We tabulate the maximum zone-centre phonon frequency without LO shift, mean nearest-neighbour distance and minimum optical phonon frequency for 12 crystals of three elements. Every entry was calculated. The method is PBEsol, and the program is VASP.

| crystal | structure | max. phonon at Γ, no LO shift (cm⁻¹) | mean nearest-neighbour distance (Å) | min. optical phonon at Γ (cm⁻¹) |
|---|---|---|---|---|
| ScCo2Si2 | I4/mmm | 490.4 | 2.352 | 196.8 |
| MgIr2Si | Heusler | 381.4 | 2.587 | 155.8 |
| AlNi2Mo | Heusler | 310.4 | 2.530 | 144.0 |
| HfTiO4 | Pnc2 | 799.4 | 1.910 | 109.3 |
| GaInN2 | R3m | 647.5 | 1.992 | 102.8 |
| Al3Ni2Rh | C2/m | 386.1 | 2.495 | 82.5 |
| AlGaAu | P4mm | 345.5 | 2.548 | 55.3 |
| RbBiTe2 | R-3m | 129.1 | 3.263 | 54.9 |
| MgCd2Te3 | I-4m2 | 261.0 | 2.799 | 34.8 |
| Nb5Co4W | P4/mmm | 256.9 | 2.643 | 34.6 |
| InAgBi | Imm2 | 102.4 | 3.080 | 34.0 |
| AgTe2Se | I4/mmm | 140.0 | 2.871 | 24.2 |

The mean nearest-neighbour distance mostly falls as the maximum zone-centre phonon frequency without LO shift grows. A few crystals may break this pattern. Compare MgIr2Si with AlNi2Mo. The maximum zone-centre phonon frequency without LO shift is higher for MgIr2Si, at 381.4 cm⁻¹ against 310.4 cm⁻¹. The mean nearest-neighbour distance of MgIr2Si, 2.587 Å, is nevertheless larger than that of AlNi2Mo, 2.530 Å. The mean nearest-neighbour distance ranges from 1.910 Å to 3.263 Å. The low end is HfTiO4. The high end is RbBiTe2.